Band gaps of crystals that contain magnesium

9 crystals that contain magnesium. Columns: band gaps. Values calculated with PBEsol, run in SIESTA 5.4.2. Crystal structures were relaxed with PBE before these calculations. Mean atomic mass: taken from the formula, not computed.

```
crystal	structure	band gap (eV)	mean atomic mass (u)
SrCa2MgPb2	Pmn2_1	0.000	101
MgInNi2	Heusler	0.000	64
MgSnTeS	P4/mmm	0.000	76
MgCu2SiO4	P-3m1	0.000	30
MgZn4CdO6	P3m1	0.348	41
Mg3CdO4	C2/m	2.151	31
MgZn3Si4N8	R-3m	2.323	28
La2MgO4	I4/mmm	2.428	52
MgAl4CdO8	F-43m	3.427	27
```

3 crystals contain cadmium. Their mean band gap is 1.975 eV, against 0.792 eV for the rest. In most rows a larger band gap goes with a lower mean atomic mass. La2MgO4 and MgCu2SiO4 go against the trend. Band gap: 2.428 eV and 0.000 eV. Mean atomic mass: 52 u and 30 u, so the mean atomic mass of La2MgO4 is higher.